**Crystals that contain iron, calculated maximum atomic spin moments**

The maximum atomic spin moments given here for 8 crystals that contain iron come from r2SCAN+rVV10 calculations in VASP 6.6.1. Geometries come from a prior relaxation with PBEsol. The mean atomic mass is taken from the formula, not from any calculation.

| crystal | structure | max. spin moment of an atom (μB) | mean atomic mass (u) |
|---|---|---|---|
| Fe6CoNiB8 | Pm | 1.8 | 33.7 |
| Fe2CoNiB2 | Pma2 | 2.4 | 41.8 |
| TiFe2BiO6 | R3 | 3.9 | 46.5 |
| LaFe2BiO6 | R3 | 3.9 | 55.6 |
| MnFeCo2Ni2 | P4mm | 3.2 | 57.7 |
| FePtB2 | Amm2 | 1.7 | 68.1 |
| FeNi5PdRe | P4/mmm | 3.3 | 80.2 |
| MnFe2PtGe2 | P3m1 | 3.5 | 84.5 |

Mean maximum atomic spin moment: 2.0 μB for the 3 crystals that contain boron, 3.6 μB for the rest. The maximum atomic spin moment shows no clear dependence on the mean atomic mass in these data.